Below are 13 crystals with the spinel structure. Their minimum direct gaps come from calculations with PBEsol, run in VASP. A different method, PBE, was used to relax the structures first. The mean atomic mass is not a calculated result. It follows directly from the formula of each crystal.

<table>
<tr><th>crystal</th><th>mean atomic mass (u)</th><th>minimum direct gap (eV)</th></tr>
<tr><td>K2WO4</td><td>46.58</td><td>4.789</td></tr>
<tr><td>Zn2SnO4</td><td>44.78</td><td>0.315</td></tr>
<tr><td>Rb2WO4</td><td>59.82</td><td>4.440</td></tr>
<tr><td>Mg2SiO4</td><td>20.10</td><td>4.661</td></tr>
<tr><td>MnRh2O4</td><td>46.39</td><td>0.637</td></tr>
<tr><td>MgGa2O4</td><td>32.54</td><td>3.018</td></tr>
<tr><td>Na2WO4</td><td>41.97</td><td>4.800</td></tr>
<tr><td>MnGa2O4</td><td>36.91</td><td>0.831</td></tr>
<tr><td>Mg2SnO4</td><td>33.05</td><td>1.830</td></tr>
<tr><td>Li2WO4</td><td>37.39</td><td>4.698</td></tr>
<tr><td>Ga2CdO4</td><td>45.12</td><td>1.599</td></tr>
<tr><td>ZnGa2O4</td><td>38.40</td><td>2.406</td></tr>
<tr><td>Al2CdSe4</td><td>68.89</td><td>1.224</td></tr>
</table>

Put the mean atomic mass column next to the minimum direct gap column and no pattern appears. In this set there is no clear link between them.